**Table of longitudinal speed of sound, elastic constant C44, mean nearest-neighbour distance and transverse speed of sound for crystals that contain nickel**

Below are 7 crystals that contain nickel. We calculated their longitudinal speed of sound, elastic constant C44, mean nearest-neighbour distance and transverse speed of sound with HISS, using the unnamed code.

| crystal | longitudinal speed of sound (km/s) | C44 (GPa) | mean nearest-neighbour distance (Å) | transverse speed of sound (km/s) |
|---|---|---|---|---|
| Sr2NiCuSb2 (P-6m2) | 4.04 | 30.5 | 2.83 | 2.226 |
| Sr2NiCuAs2 (P-6m2) | 4.58 | 37.3 | 2.67 | 2.576 |
| Sr2NiCuP2 (P-6m2) | 5.26 | 43.3 | 2.59 | 2.970 |
| NiMo3 (Pm-3n) | 6.60 | 82.6 | 2.48 | 3.380 |
| NiGe2 (fluorite) | 4.89 | 43.1 | 2.44 | 2.272 |
| TiNiGe (half-Heusler) | 6.71 | 114.7 | 2.42 | 3.823 |
| NiSi2 (fluorite) | 7.15 | 96.9 | 2.32 | 3.446 |

Compare the transverse speed of sound and elastic constant C44 columns. Mostly, where the transverse speed of sound is higher, the elastic constant C44 is higher too. The trend is not strict. For Sr2NiCuAs2 the transverse speed of sound is 2.576 km/s, for NiGe2 it is 2.272 km/s. So Sr2NiCuAs2 has the higher transverse speed of sound. But the elastic constant C44 of Sr2NiCuAs2 (37.3 GPa) is lower than that of NiGe2 (43.1 GPa).

Down one group, with all else fixed: Sr2NiCuP2 2.970 km/s, Sr2NiCuAs2 2.576 km/s, Sr2NiCuSb2 2.226 km/s. The transverse speed of sound decreases at each step. The transverse speed of sound is highest for TiNiGe (3.823 km/s) and lowest for Sr2NiCuSb2 (2.226 km/s). These calculations do not show whether all of these crystals can be made. Some exist only on paper.